A table of computed density and lattice parameter a for crystals of space group Pmm2 that contain arsenic

We report the density and lattice parameter a of 14 crystals of space group Pmm2 that contain arsenic. All values were computed with revTPSS in VASP.

```
crystal	density (g/cm³)	a (Å)
TaCd2SbAs4	6.09	4.234
Ca2Ag2SbAs	5.64	4.105
GaIn3As4	5.47	4.243
NbCd2SbAs4	5.44	4.258
VCd2SbAs4	5.40	4.199
In4SbAs2P	5.37	4.363
GaB3As4	5.32	3.512
In4SbAsP2	5.18	4.327
Al2In2SbAs2P	4.62	4.213
GaAl3As4	4.08	4.021
CaCdAsBr	3.60	4.668
Ca2Li2SbAs	3.42	4.159
Al4SbAsP2	3.29	4.030
Na2Ca2SbAs	3.17	4.182
```

The lattice parameter a spans from 3.512 Å for GaB3As4 to 4.668 Å for CaCdAsBr. The table gives no clear link between the lattice parameter a and the density.

Moving one element down its group gives VCd2SbAs4 4.199 Å, NbCd2SbAs4 4.258 Å, TaCd2SbAs4 4.234 Å. The lattice parameter a is not monotonic along this series. For the 3 crystals that contain gallium, the lattice parameter a averages 3.925 Å. For the others, it averages 4.249 Å. Al2In2SbAs2P and Na2Ca2SbAs have nearly the same lattice parameter a, at 4.213 Å and 4.182 Å. Their densities differ clearly, at 4.62 g/cm³ and 3.17 g/cm³.